### Calculated volume per atom and maximum atomic spin moment for crystals that contain lutetium

The table below lists the volume per atom and maximum atomic spin moment of 7 crystals that contain lutetium. All values were calculated with PBE in VASP 6.6.1.

| crystal | structure | volume per atom (Å³) | max. spin moment of an atom (μB) |
|---|---|---|---|
| LuGa2Fe4 | P4_2/mnm | 14.46 | 1.97 |
| LuNi3Rh3P4 | P-6m2 | 13.43 | 0.00 |
| LuCo3Pt2Sb | R-3m | 15.64 | 1.42 |
| Lu12Fe2Pb3 | I4/mmm | 26.11 | 0.86 |
| Lu5In4Fe2 | Pbam | 22.46 | 1.65 |
| Lu2CoC4 | Ibam | 12.15 | 0.38 |
| LuIn4Ni2Pt2 | P6_3/mmc | 19.15 | 0.00 |

Lu12Fe2Pb3 came out with the largest volume per atom, 26.11 Å³, and Lu2CoC4 with the smallest volume per atom, 12.15 Å³. No clear relation between volume per atom and maximum atomic spin moment could be seen in this table. The calculations did not establish whether all of the crystals can be synthesised, and some of them are known only on paper.